The table lists the maximum shift of a host atom and outward shift of the neighbours of 8 cobalt vacancies, calculated with PET-MAD-S 1.6 in UPET.

<table>
<tr><th>crystal</th><th>crystal structure</th><th>defect</th><th>max. shift of a host atom (Å)</th><th>mean outward shift of neighbours (Å)</th></tr>
<tr><td>CoNiSi4</td><td>I4_1/amd</td><td>Co vacancy, cell of 23 atoms</td><td>0.1</td><td>-0.07</td></tr>
<tr><td>AlCo</td><td>CsCl type</td><td>Co vacancy, cell of 31 atoms</td><td>0.1</td><td>-0.06</td></tr>
<tr><td>Co3NiSi8</td><td>I4/mmm</td><td>Co vacancy (site 1 of 2), cell of 23 atoms</td><td>0.1</td><td>-0.05</td></tr>
<tr><td>CoSi</td><td>P2_13</td><td>Co vacancy, cell of 31 atoms</td><td>0.1</td><td>-0.03</td></tr>
<tr><td>TaNbCo6</td><td>P-6m2</td><td>Co vacancy (site 2 of 2), cell of 23 atoms</td><td>0.1</td><td>-0.01</td></tr>
<tr><td>LaCo2B2</td><td>I4/mmm</td><td>Co vacancy, cell of 24 atoms</td><td>0.1</td><td>0.00</td></tr>
<tr><td>TiCoSi</td><td>P-62m</td><td>Co vacancy, cell of 26 atoms</td><td>0.1</td><td>0.01</td></tr>
<tr><td>Al5Co2</td><td>P6_3/mmc</td><td>Co vacancy (12-fold site), cell of 27 atoms</td><td>0.1</td><td>0.01</td></tr>
</table>

Knowing the outward shift of the neighbours of a crystal in this table says little about its maximum shift of a host atom.